This table gives the maximum shift of a host atom and defect formation energy of 14 copper interstitials. The values are results of calculations with PBEsol in GPAW 26.7.0.

```
crystal     crystal structure                             defect  max. shift of a host atom (Å)  defect formation energy (eV)
Mg2Ge            antifluorite  Cu interstitial, cell of 25 atoms                            0.0                           0.8
SiGe11                   P3m1  Cu interstitial, cell of 37 atoms                            0.1                           1.3
Si3Ge2                   C2/m  Cu interstitial, cell of 31 atoms                            0.1                           1.5
Si14GeSn                P-42m  Cu interstitial, cell of 33 atoms                            0.1                           1.2
Al6CuPt2                P-3m1  Cu interstitial, cell of 37 atoms                            0.1                          -0.4
ZnS                  wurtzite  Cu interstitial, cell of 37 atoms                            0.1                           2.8
Zn2HgTe2Se               P3m1  Cu interstitial, cell of 25 atoms                            0.1                           1.8
Ge7C                    P-43m  Cu interstitial, cell of 33 atoms                            0.2                           0.8
FeSbSe3                    R3  Cu interstitial, cell of 31 atoms                            0.3                           0.5
SiGe4SnN8                  Pm  Cu interstitial, cell of 29 atoms                            0.6                           2.2
InTlS2                   R-3m  Cu interstitial, cell of 29 atoms                            0.7                           1.1
Cs2HF                    R-3m  Cu interstitial, cell of 29 atoms                            0.9                           1.9
ZnCdHg2S4                Amm2  Cu interstitial, cell of 33 atoms                            1.0                           1.4
AlCuTe2                   R3m  Cu interstitial, cell of 29 atoms                            2.3                           0.7
```

No clear connection between the defect formation energy and the maximum shift of a host atom can be seen here.

The defect energies are for neutral defects. Atoms are taken to be exchanged with the pure elements.